**How crystals of space group Pmm2 compare in density of states near the Fermi level and density**

For 10 crystals of space group Pmm2, we calculate the density of states near the Fermi level and density with PBE, running the calculations in VASP, and collect the results in the table below. The mean atomic mass does not come from the calculations. It follows directly from the chemical formula.

| crystal | mean atomic mass (u) | DOS within 0.2 eV of the Fermi level (states/eV per atom) | density (g/cm³) |
|---|---|---|---|
| Ni3Au3Sn2 | 125.6 | 0.6 | 12.7 |
| VRe3P4 | 91.7 | 0.4 | 10.9 |
| HfCrN2 | 64.6 | 0.2 | 10.7 |
| CuAg5Bi2 | 127.6 | 0.4 | 10.3 |
| ScHf2Nb | 123.7 | 0.9 | 9.5 |
| ZnFeNiAg | 71.9 | 0.8 | 8.7 |
| Ge7Pb | 89.5 | 0.1 | 5.7 |
| Al5Cu3 | 40.7 | 0.3 | 4.7 |
| Y2AlBN4 | 34.0 | 0.0 | 4.5 |
| Li2TiTeO6 | 28.5 | 0.1 | 4.0 |

Where the mean atomic mass is higher, the density tends to be higher too. The trend does not hold for CuAg5Bi2 and VRe3P4. The mean atomic mass of CuAg5Bi2 (127.6 u) exceeds that of VRe3P4 (91.7 u), while the density of CuAg5Bi2 (10.3 g/cm³) is lower than the 10.9 g/cm³ of VRe3P4. Extra space outweighs the extra mass. Each atom of CuAg5Bi2 takes up 20.525 Å³, each atom of VRe3P4 only 14.009 Å³, so CuAg5Bi2 ends up less dense despite its heavier atoms, because density is mean atomic mass over volume per atom. A further counterexample comes from ScHf2Nb and HfCrN2. ScHf2Nb carries the higher mean atomic mass (123.7 u against 64.6 u), and still its density comes out lower, at 9.5 g/cm³ compared with 10.7 g/cm³ for HfCrN2. ScHf2Nb has the heavier atoms, yet it is the less dense of the two. The reason is that its atoms take up more room, with a volume per atom of 21.556 Å³ against 10.062 Å³ for HfCrN2, and density is mean atomic mass divided by volume per atom. Ni3Au3Sn2 has the highest density in the table, 12.7 g/cm³, while Li2TiTeO6 has the lowest, 4.0 g/cm³. Whether every one of these crystals can be made is a question such calculations leave open. Some exist only on paper.